## Calculated lattice parameter c, formation energy and mean nearest-neighbour distance of crystals of space group P4_2/nmc that contain oxygen

We ran SevenNet-0 calculations in SevenNet for 6 crystals of space group P4_2/nmc that contain oxygen. The table shows the resulting lattice parameter c, formation energy and mean nearest-neighbour distance.

| crystal | c (Å) | formation energy (eV/atom) | mean nearest-neighbour distance (Å) |
|---|---|---|---|
| ZrO2 | 5.311 | −3.335 | 2.09 |
| Mg4OF6 | 4.969 | −3.273 | 2.02 |
| Ca4OF6 | 5.532 | −3.724 | 2.31 |
| HfO2 | 5.244 | −3.534 | 2.06 |
| TiO2 | 5.296 | −2.974 | 1.90 |
| SnO2 | 5.532 | −1.539 | 2.05 |

Crystals with a higher formation energy mostly have a smaller mean nearest-neighbour distance. ZrO2 is an exception. Its formation energy is higher than that of HfO2 (−3.335 eV/atom against −3.534 eV/atom), but its mean nearest-neighbour distance is larger (2.09 Å against 2.06 Å). In mean nearest-neighbour distance, TiO2 sits at the bottom with 1.90 Å. Ca4OF6 sits at the top with 2.31 Å. The mean nearest-neighbour distance follows no single direction down the group. The values are TiO2 1.90 Å, ZrO2 2.09 Å, HfO2 2.06 Å.